## Outward shift of the neighbours, gap between filled and empty levels, defect formation energy and maximum shift of a host atom in a set of point defects in crystals that contain cadmium

Here we look at 8 point defects in crystals that contain cadmium. Their outward shift of the neighbours, gap between filled and empty levels, defect formation energy and maximum shift of a host atom were calculated with PBEsol, using the unnamed code, and are given in the table.

```
crystal       crystal structure                                                       defect  mean outward shift of neighbours (Å)  gap between filled and empty levels (eV)  defect formation energy (eV)  max. shift of a host atom (Å)
Cd2AsP3                      C2                                 As vacancy, cell of 23 atoms                                 −0.57                                     0.000                           1.9                           0.65
MgZnCdTe3                  P3m1                  Te vacancy (next to 4 Mg), cell of 47 atoms                                 −0.37                                     1.011                           3.3                           0.57
Cd4HgTe4Se                 Imm2                  Te vacancy (next to 4 Cd), cell of 29 atoms                                 −0.37                                     0.752                           2.5                           0.81
Cd3Hg3Te4Se2                 Cm         Te vacancy (next to 3 Cd and 1 Hg), cell of 23 atoms                                 −0.12                                     0.185                           1.8                           1.69
CdGeAs2                   I-42d                          Ge-on-As antisite, cell of 32 atoms                                 −0.01                                     0.000                           0.9                           0.06
CdSn4Se5                   I4/m  Cd-on-Se antisite (next to 2 Cd and 4 Sn), cell of 30 atoms                                  0.01                                     0.000                           1.9                           0.10
Cd3TeSe2                 Cmc2_1  Se-on-Cd antisite (next to 3 Se and 1 Te), cell of 36 atoms                                  0.07                                     0.523                           2.4                           0.21
Li4Cd2SiGeO8                 Pm                    O vacancy (site 4 of 6), cell of 31 atoms                                  0.09                                     2.478                           3.6                           0.36
```

When we compare the defect formation energy with the gap between filled and empty levels, we see that a higher defect formation energy usually comes with a larger gap between filled and empty levels. The As vacancy in Cd2AsP3 and the Te vacancy in Cd3Hg3Te4Se2 depart from this pattern. The defect formation energy is higher for the As vacancy in Cd2AsP3 (1.9 eV) than for the Te vacancy in Cd3Hg3Te4Se2 (1.8 eV), yet the gap between filled and empty levels of the As vacancy in Cd2AsP3, at 0.000 eV, is smaller than the 0.185 eV found for the Te vacancy in Cd3Hg3Te4Se2. We consider neutral defects only, with energies taken relative to the pure elements as the source and sink of atoms.